## Results for point defects in crystals that contain indium: change in volume per atom and distance to the site's neighbours

The table covers 13 point defects in crystals that contain indium. Their change in volume per atom and distance to the site's neighbours were obtained from calculations with SevenNet-0 in SevenNet.

```
crystal    crystal structure                      defect  change in volume (%)  mean distance to neighbours (Å)
InTlTe2               I4/mcm                      25% Pb                  1.19                           3.0961
GaIn2Sb3                P3m1  Pb-doped, cell of 24 atoms                  1.44                           2.9905
In4SbAs3                Amm2                    16.7% Sn                  2.26                           2.7805
InTe                  I4/mcm                      25% Al                 -2.39                           2.6701
In2SbAs                  R3m  Zn-doped, cell of 28 atoms                 -2.22                           2.6073
InN                rock salt                    12.5% Si                 10.43                           2.5486
Ga2InAs3                Imm2  Ge-doped, cell of 30 atoms                  0.13                           2.5088
AlInSbP                 Pmm2  Si-doped, cell of 32 atoms                 -1.86                           2.4939
Sc4In3N7                C2/m   O-doped, cell of 28 atoms                  0.07                           2.3470
InO                   I4/mmm                    5.56% Pb                  0.72                           2.3375
ScAlIn2O6                 R3  Sn-doped, cell of 40 atoms                  2.86                           2.1056
AlGa2InO6                 R3  Ti-doped, cell of 40 atoms                  0.39                           2.0162
GaInN2                    Cm  Fe-doped, cell of 36 atoms                 -0.04                           1.9909
```

Change in volume per atom and distance to the site's neighbours show no consistent trend with respect to each other here. InN with 12.5% Si marks the upper end of the change in volume per atom range with 10.43 %, and InTe with 25% Al the lower end with -2.39 %.